### Crystals with the rock-salt structure and their Young's modulus, lattice parameter a and bulk modulus

For 10 crystals with the rock-salt structure we ran r2SCAN calculations in the unnamed code. The table shows the resulting Young's modulus, lattice parameter a and bulk modulus. Unlike the other columns, the mean atomic mass is taken from the formula and not from the calculations.

```
crystal  Young's modulus (GPa)  mean atomic mass (u)  a (Å)  bulk modulus (GPa)
MgO                      319.3                    20   4.20              166.83
ScAs                     151.4                    60   5.47               92.11
InN                      275.9                    64   4.66              186.45
SnN                      143.4                    66   4.85              148.31
InP                      108.5                    73   5.49               85.55
AgBr                      28.2                    94   5.78               45.45
InAs                      84.8                    95   5.68               72.37
InSb                      53.7                   118   6.09               55.06
LaSb                      82.1                   130   6.56               55.37
TlI                       16.8                   166   7.05               16.07
```

The highest Young's modulus in the table belongs to MgO (319.3 GPa). The lowest Young's modulus belongs to TlI (16.8 GPa). Crystals with a higher Young's modulus tend to have a higher bulk modulus as well, though not in every case. Not every pair follows this. For MgO the Young's modulus is 319.3 GPa and the bulk modulus is 166.83 GPa. For InN they are 275.9 GPa and 186.45 GPa. So the higher Young's modulus here comes with the lower bulk modulus. Replacing one element by the next heavier member of its group lowers the Young's modulus at each step: InN 275.9 GPa, InP 108.5 GPa, InAs 84.8 GPa, InSb 53.7 GPa.